# Longitudinal speed of sound and density for crystals of space group P6_3mc

UPET calculations with PET-MAD-S 1.6 give the longitudinal speed of sound and density listed here for 20 crystals of space group P6_3mc.

| crystal | longitudinal speed of sound (km/s) | density (g/cm³) |
|---|---|---|
| K6ZnTe4 | 2.91 | 3.15 |
| NaSnP | 4.37 | 3.79 |
| CaGa2GeTe | 4.19 | 4.81 |
| LuCdGe | 3.47 | 9.65 |
| TaSiC2 | 6.69 | 7.89 |
| ZrSiC2 | 7.49 | 4.42 |
| NaSnSb | 3.18 | 4.66 |
| CsSnAs | 2.90 | 5.00 |
| Hg2SeS | 2.98 | 7.61 |
| Ge3Pb | 3.65 | 6.39 |
| TaGeC2 | 5.88 | 8.71 |
| HfSiC2 | 5.92 | 7.30 |
| ScGaAu | 3.94 | 9.34 |
| LiCSN | 4.29 | 1.32 |
| NaSnN | 4.84 | 4.89 |
| BeAuSb | 3.20 | 8.87 |
| KSnP | 4.02 | 3.54 |
| RbSnAs | 3.18 | 4.61 |
| ZnHgSe2 | 3.40 | 6.75 |
| LuPdGe | 3.96 | 10.55 |

In this table the density and the longitudinal speed of sound show no clear relation. Of all crystals here, LuPdGe has the highest density and LiCSN the lowest.